The refractive index at 193 nm, extinction coefficient at 589 nm and extinction coefficient at 193 nm of crystals that contain sulfur

The table below lists the refractive index at 193 nm, extinction coefficient at 589 nm and extinction coefficient at 193 nm of 11 crystals that contain sulfur, all of which were calculated with r2SCAN (shifted to the PBE0 gap) in VASP.

| crystal | structure | refractive index at 193 nm | extinction coefficient at 589 nm | extinction coefficient at 193 nm |
|---|---|---|---|---|
| CuSiPS | R3m | 2.675 | 0.0 | 2.32 |
| ScAg2BiS4 | P2/m | 1.684 | 0.0 | 2.60 |
| ScAg2SbS4 | P2/m | 1.686 | 0.0 | 2.59 |
| Li2GaInS4 | I-42m | 2.778 | 0.0 | 1.10 |
| CuSiSbS | R3m | 2.017 | 0.0 | 1.87 |
| ScAg2AsS4 | P2/m | 1.746 | 0.0 | 2.49 |
| GaInAg2S4 | I-42m | 2.768 | 0.0 | 1.42 |
| AlCuS2 | R3m | 2.832 | 0.0 | 0.97 |
| CuSiAsS | R3m | 2.215 | 0.1 | 2.16 |
| GaInCu2S4 | I-42m | 2.989 | 0.1 | 1.39 |
| CuSiBiS | R3m | 2.094 | 0.3 | 2.03 |

In most cases, the crystals whose extinction coefficient at 193 nm is higher are those whose refractive index at 193 nm is lower. Against this trend, CuSiPS combines a higher extinction coefficient at 193 nm than CuSiSbS (2.32 versus 1.87) with a refractive index at 193 nm that is higher (2.675 versus 2.017). The 3 crystals that contain scandium have a mean extinction coefficient at 193 nm of 2.56, against 1.66 for the remaining ones.